## Films with (110) faces: calculated work function, density of states near the Fermi level and surface energy

The table lists 11 films with (110) faces with their work function, density of states near the Fermi level and surface energy, calculated with PBEsol in Quantum ESPRESSO 7.5.

| crystal | crystal structure | film | work function (eV) | DOS within 0.2 eV of the Fermi level (states/eV per atom) | surface energy (J/m²) |
|---|---|---|---|---|---|
| FeCoNi2B2(110) | Fmm2 | 7.2 Å | 4.70 | 0.866 | 2.84 |
| CoNiW2(110) | Pmmm | 4.3 Å | 4.96 | 1.238 | 2.82 |
| FeNiB(110) | Fmmm | 5.3 Å | 4.63 | 0.740 | 2.76 |
| TiVSi4(110) | F222 | 8.1 Å | 4.20 | 0.641 | 2.64 |
| TaC(110) | zinc blende | 15.3 Å | 4.13 | 0.364 | 2.46 |
| W6C5(110) | C2/m | 8.7 Å | 4.45 | 0.371 | 2.43 |
| Hf2Ni3Si4(110) | Cmce | 7.2 Å | 4.49 | 0.485 | 2.18 |
| Co3Pd(110) | Pmmm | 4.1 Å | 5.09 | 1.054 | 2.08 |
| Cu(110) | fcc | 3.8 Å | 4.61 | 0.369 | 1.94 |
| NbSb2(110) | C2/m | 13.4 Å | 4.69 | 0.423 | 1.27 |
| MgAg(110) | CsCl type | 7.0 Å | 4.02 | 0.460 | 0.98 |

The density of states near the Fermi level and the work function tend to rise together: a higher density of states near the Fermi level usually means a larger work function. TiVSi4(110) and Cu(110) go against this tendency: TiVSi4(110) has the higher density of states near the Fermi level (0.641 states/eV per atom against 0.369 states/eV per atom), yet its work function, 4.20 eV, is smaller than that of Cu(110), 4.61 eV. Hf2Ni3Si4(110) and NbSb2(110) form a further exception: Hf2Ni3Si4(110) has the higher density of states near the Fermi level (0.485 states/eV per atom against 0.423 states/eV per atom), yet its work function of 4.49 eV is smaller than the 4.69 eV of NbSb2(110).